## Overview of shear modulus and elastic constant C11 for crystals that contain antimony

The table below gives the shear modulus and elastic constant C11 of 18 crystals that contain antimony, all calculated with r2SCAN in VASP.

| crystal | structure | shear modulus (GPa) | C11 (GPa) |
|---|---|---|---|
| In6SbAs5 | P3m1 | 26.44 | 94.33 |
| CdSnSb2 | I-42d | 20.13 | 60.49 |
| ScNiSb | half-Heusler | 73.23 | 216.97 |
| GaBSb2 | P-4m2 | 49.99 | 142.41 |
| Al2GaSb3 | I-4m2 | 33.16 | 105.61 |
| Mg3Sb | Cu3Au type | 21.37 | 72.10 |
| IrSbTe | P2_13 | 88.89 | 280.06 |
| Rh2Sb | antifluorite | 56.69 | 265.20 |
| AlGaInSb3 | P6_3mc | 27.95 | 91.33 |
| InAlSb2 | P-4m2 | 27.08 | 92.02 |
| AlGaInSb3 | P3m1 | 28.18 | 92.53 |
| MnPtSb | half-Heusler | 36.40 | 153.96 |
| InAlSb2 | I-42d | 27.33 | 75.06 |
| GaInSbP | R3m | 34.38 | 112.90 |
| GaTlSb2 | P-4m2 | 21.95 | 75.55 |
| In3SbAs2 | I-4m2 | 25.38 | 91.93 |
| AlIn3Sb3N | P3m1 | 15.30 | 66.16 |
| Sr2InSbO6 | P4/mmm | 76.91 | 307.09 |

Of all the crystals here, Sr2InSbO6 has the highest elastic constant C11 (307.09 GPa) and CdSnSb2 the lowest (60.49 GPa). Broadly, the higher the shear modulus, the higher the elastic constant C11, though the rule is not strict. AlGaInSb3 (P6_3mc) goes against this: its shear modulus is higher than that of In6SbAs5 (27.95 GPa against 26.44 GPa), yet its elastic constant C11 is lower (91.33 GPa against 94.33 GPa). InAlSb2 (I-42d) is another exception: its shear modulus is higher than that of In3SbAs2 (27.33 GPa against 25.38 GPa), yet its elastic constant C11 is lower (75.06 GPa against 91.93 GPa). The calculations don't establish that all of these crystals can be made. Some are purely hypothetical.